Table of maximum atomic spin moment and band gap: crystals that contain manganese

Here you will find 9 crystals that contain manganese together with their maximum atomic spin moment and band gap. Every value comes from an rSCAN calculation run in GPAW. The geometries going into these calculations come from a prior relaxation with r2SCAN.

<table>
<tr><th>crystal</th><th>structure</th><th>max. spin moment of an atom (μB)</th><th>band gap (eV)</th></tr>
<tr><td>BaSrMn2O6</td><td>P-6m2</td><td>2.79</td><td>1.15</td></tr>
<tr><td>MnAl</td><td>CsCl type</td><td>3.18</td><td>0.00</td></tr>
<tr><td>MnCu2GeS4</td><td>Pmn2_1</td><td>4.22</td><td>0.75</td></tr>
<tr><td>MnCu2SiS4</td><td>Pmn2_1</td><td>4.23</td><td>1.21</td></tr>
<tr><td>Mn2Cu4SiGeS8</td><td>Pm</td><td>4.23</td><td>0.90</td></tr>
<tr><td>Mn2TeSe</td><td>P4/mmm</td><td>4.27</td><td>0.70</td></tr>
<tr><td>MnCdTe2</td><td>Cm</td><td>4.27</td><td>1.63</td></tr>
<tr><td>Mn2SeSO8</td><td>Amm2</td><td>4.48</td><td>1.63</td></tr>
<tr><td>MnSO4</td><td>Cmcm</td><td>4.50</td><td>2.54</td></tr>
</table>

If you sort by band gap, MnSO4 comes out on top with 2.54 eV, while MnAl sits at the bottom with 0.00 eV. On the whole, band gap and maximum atomic spin moment rise together here: a larger band gap usually comes with a larger maximum atomic spin moment. One exception is BaSrMn2O6. Its band gap is larger than that of Mn2TeSe (1.15 eV against 0.70 eV), yet its maximum atomic spin moment is smaller (2.79 μB against 4.27 μB).